### Calculated maximum gap near the Fermi level and maximum atomic spin moment for point defects in crystals that contain oxygen

For 13 point defects in crystals that contain oxygen, the table gives the maximum gap near the Fermi level and maximum atomic spin moment as calculated with PBEsol using CP2K. The crystal structures were relaxed with r2SCAN beforehand.

| crystal | crystal structure | defect | max. gap near the Fermi level (eV) | max. spin moment of an atom (μB) |
|---|---|---|---|---|
| BiVO4 | I4_1/a | middle pair of Cl dopants, cell of 24 atoms | 1.75 | 1.0 |
| Y2TaNbO8 | C2 | Br-doped, cell of 24 atoms | 3.00 | 0.9 |
| LiTaO3 | R3c | 8.33% N | 1.93 | 0.8 |
| HfO2 | P2_1/c | Na-doped, cell of 24 atoms | 3.72 | 0.8 |
| ZnSiO3 | Imm2 | 16.7% N | 1.48 | 0.8 |
| HfGeO4 | I4_1/a | P-doped, cell of 24 atoms | 1.75 | 0.6 |
| SiCO4 | I4_1md | 12.5% Ga | 3.40 | 0.5 |
| In2Si2O7 | Fd-3m | As-doped, cell of 44 atoms | 0.67 | 0.4 |
| PbTiO3 | P4mm | Te-doped, cell of 40 atoms | 1.78 | 0.3 |
| SiGeN2O | Cm | Al-doped, cell of 35 atoms | 3.56 | 0.3 |
| Mg2ZnO3 | P-3m1 | Zn vacancy, cell of 23 atoms | 3.22 | 0.3 |
| AlAgO2 | Pna2_1 | Zn-doped, cell of 32 atoms | 0.52 | 0.1 |
| TaNbO5 | Immm | O vacancy (next to 2 Nb), cell of 27 atoms | 2.03 | 0.0 |

Of the crystals listed, Na-doped HfO2 has the largest maximum gap near the Fermi level, at 3.72 eV, and Zn-doped AlAgO2 the smallest, at 0.52 eV. The maximum gap near the Fermi level does not follow the maximum atomic spin moment in any clear way here.